**Calculated density and minimum direct gap of crystals that contain gallium**

This table brings together the density and minimum direct gap of 7 crystals that contain gallium. The numbers come from calculations with revPBE in GPAW 26.7.0.

```
crystal     structure  density (g/cm³)  minimum direct gap (eV)
ScAl2GaO6          R3             4.35                      4.1
ScAlGa2O6          R3             4.90                      3.6
ScAlGaN3         Imm2             5.01                      2.0
GaAlP2          P-4m2             3.07                      1.8
Al2GaAsP2        Imm2             3.24                      1.7
AlGa3As2P2       Amm2             4.06                      1.0
GaInN2           P3m1             6.19                      0.2
```

Across this set, knowing the minimum direct gap of a crystal says little about its density. Splitting the table helps here: crystals that contain phosphorus (3 of them) average 3.46 g/cm³ in density, the remaining ones 5.11 g/cm³. GaInN2 stands out with the highest density in the table (6.19 g/cm³), and GaAlP2 has the lowest density (3.07 g/cm³).